**Results for crystals of three elements: mean nearest-neighbour distance, elastic constant C44, shear modulus and transverse speed of sound**

Calculated values of mean nearest-neighbour distance, elastic constant C44, shear modulus and transverse speed of sound are given below for 13 crystals of three elements. All calculations were performed with PET-OMat-S in UPET.

| crystal | mean nearest-neighbour distance (Å) | C44 (GPa) | shear modulus (GPa) | transverse speed of sound (km/s) |
|---|---|---|---|---|
| Si4SnC5 (I-4) | 1.9232 | 197.2 | 154.88 | 6.06 |
| ScAlN2 (R-3m) | 2.1262 | 129.0 | 140.70 | 5.82 |
| Al5Rh4Ru (P4/m) | 2.5763 | 111.0 | 113.48 | 3.77 |
| TaVO4 (P-42_1m) | 1.9835 | 70.3 | 87.40 | 3.50 |
| CaCo2O6 (P-31m) | 1.8988 | 46.2 | 41.16 | 3.18 |
| Co2NiRh (P3m1) | 2.4857 | 80.2 | 98.36 | 3.17 |
| Ti2PtMo (Heusler) | 2.7231 | 70.3 | 81.59 | 2.81 |
| AlCoCu2 (P3m1) | 2.5022 | 60.6 | 56.10 | 2.79 |
| Co2Pd5Pt (P4/mmm) | 2.7311 | 93.7 | 66.64 | 2.34 |
| VZn2Au (P4/mmm) | 2.7270 | 55.2 | 40.02 | 1.96 |
| Ag2AuPd (P-6m2) | 2.8587 | 25.6 | 31.34 | 1.58 |
| InBiTe2 (R-3m) | 3.2309 | 24.6 | 13.93 | 1.43 |
| YAuSe2 (P3m1) | 2.7044 | 12.3 | 10.03 | 1.23 |

InBiTe2 shows the largest mean nearest-neighbour distance of the table and CaCo2O6 the smallest. Where the mean nearest-neighbour distance is larger, the transverse speed of sound is usually lower. Not all crystals follow this pattern. For ScAlN2, the mean nearest-neighbour distance is 2.1262 Å and thus larger than the 1.8988 Å of CaCo2O6, while the transverse speed of sound of ScAlN2 (5.82 km/s) is higher than that of CaCo2O6 (3.18 km/s). A similar mean nearest-neighbour distance, 1.9232 Å for Si4SnC5 and 1.8988 Å for CaCo2O6, is accompanied by a clearly different transverse speed of sound: 6.06 km/s and 3.18 km/s respectively.